Density, volume per atom and formation energy of crystals that contain titanium

We calculated the density, volume per atom and formation energy of 15 crystals that contain titanium with SevenNet-0, using SevenNet. The results are shown in the table below. Unlike the other columns, the mean atomic mass needs no calculation of this kind. We can work it out from the formula alone.

<table>
<tr><th>crystal</th><th>structure</th><th>density (g/cm³)</th><th>volume per atom (Å³)</th><th>formation energy (eV/atom)</th><th>mean atomic mass (u)</th></tr>
<tr><td>TiSi3O8</td><td>Immm</td><td>4.149</td><td>8.7</td><td>-2.6825</td><td>22</td></tr>
<tr><td>TiGe3O8</td><td>Pmmm</td><td>5.441</td><td>10.0</td><td>-2.0016</td><td>33</td></tr>
<tr><td>ZrTi5N6</td><td>C2/m</td><td>5.713</td><td>10.0</td><td>-1.7535</td><td>35</td></tr>
<tr><td>HfTi3O8</td><td>I-42m</td><td>5.984</td><td>10.4</td><td>-3.1190</td><td>38</td></tr>
<tr><td>HfTiSi2O8</td><td>I-4m2</td><td>5.398</td><td>10.5</td><td>-2.9978</td><td>34</td></tr>
<tr><td>Zr3Ti2N5</td><td>C2/m</td><td>6.437</td><td>11.3</td><td>-1.7111</td><td>44</td></tr>
<tr><td>ZrTiO4</td><td>P2_1/c</td><td>4.692</td><td>12.0</td><td>-3.1778</td><td>34</td></tr>
<tr><td>KTi2BiO6</td><td>I-42m</td><td>6.047</td><td>12.1</td><td>-2.4190</td><td>44</td></tr>
<tr><td>BaSrTi2O6</td><td>Fm-3m</td><td>5.442</td><td>12.7</td><td>-3.1477</td><td>42</td></tr>
<tr><td>TiFeCoPt</td><td>P4mm</td><td>11.163</td><td>13.3</td><td>-0.4524</td><td>89</td></tr>
<tr><td>TiZnBi2O6</td><td>P4mm</td><td>7.388</td><td>14.1</td><td>-1.8183</td><td>63</td></tr>
<tr><td>TiSO5</td><td>Pnma</td><td>2.680</td><td>14.2</td><td>-2.0953</td><td>23</td></tr>
<tr><td>KNa2Ti2AgO6</td><td>C2</td><td>3.701</td><td>14.4</td><td>-2.2200</td><td>32</td></tr>
<tr><td>Ti3NbSi8</td><td>Amm2</td><td>4.376</td><td>14.6</td><td>-0.5823</td><td>38</td></tr>
<tr><td>HfTiSi2</td><td>Pmc2_1</td><td>7.238</td><td>16.2</td><td>-0.8096</td><td>71</td></tr>
</table>

The mean atomic mass and the density tend to go together here. In most cases, a crystal whose mean atomic mass is higher also has a density that is higher, although there can be exceptions. One exception is given by Ti3NbSi8 and TiGe3O8, with values of mean atomic mass of 38 u and 33 u and values of density of 4.376 g/cm³ and 5.441 g/cm³. Here the crystal with the higher mean atomic mass, Ti3NbSi8, has the lower density. At first it may seem odd that Ti3NbSi8 is less dense than TiGe3O8 while having heavier atoms. The explanation lies in the space each atom occupies: 14.6 Å³ in Ti3NbSi8 against 10.0 Å³ in TiGe3O8. Since density is mean atomic mass over volume per atom, this is enough to make Ti3NbSi8 the less dense crystal. The crystal with the highest density is TiFeCoPt (11.163 g/cm³), and the one with the lowest density is TiSO5 (2.680 g/cm³). The 10 crystals that contain oxygen have a mean density of 5.092 g/cm³, while the rest have a mean of 6.985 g/cm³.